## Crystals of space group P31m: calculated band gap, lattice parameter a and formation energy

The values of band gap, lattice parameter a and formation energy below were calculated, not measured. They cover 14 crystals of space group P31m and were obtained with LDA in CP2K 2026.2. The mean atomic mass column is derived from the formula alone.

| crystal | band gap (eV) | mean atomic mass (u) | a (Å) | formation energy (eV/atom) |
|---|---|---|---|---|
| SiGe5Sn3C9 | 1.296 | 47.5 | 5.69 | 0.54 |
| Si5GeSn3C9 | 0.906 | 37.6 | 5.59 | 0.31 |
| Ge2SnPb3P6 | 0.375 | 89.3 | 6.60 | 0.10 |
| Si5SnC6 | 2.349 | 27.6 | 5.41 | -0.04 |
| Al3Ga3Sb2As3P | 0.909 | 65.8 | 7.00 | -0.33 |
| Cu6I3Br2F | 0.000 | 78.4 | 6.92 | -0.43 |
| Al2Ga3InAs3N3 | 0.000 | 53.7 | 6.17 | -0.44 |
| MgZn2Cd3Te6 | 1.057 | 104.8 | 7.71 | -0.45 |
| AlGa5P6 | 1.356 | 46.8 | 6.60 | -0.45 |
| Al3Ga2InP6 | 1.411 | 43.4 | 6.70 | -0.49 |
| Al2Ga3InP3N3 | 0.000 | 42.7 | 6.07 | -0.57 |
| Al3GaIn2N6 | 1.650 | 38.7 | 5.60 | -1.02 |
| Mg6TeSe5 | 2.214 | 55.7 | 7.37 | -1.11 |
| ScAl5N6 | 3.840 | 22.0 | 5.47 | -1.80 |

As a tendency, a larger lattice parameter a goes with a higher mean atomic mass. The tendency does not hold for Al3Ga2InP6 and Al2Ga3InAs3N3. Al3Ga2InP6 has a larger lattice parameter a (6.70 Å vs. 6.17 Å). Its mean atomic mass is nonetheless lower (43.4 u vs. 53.7 u).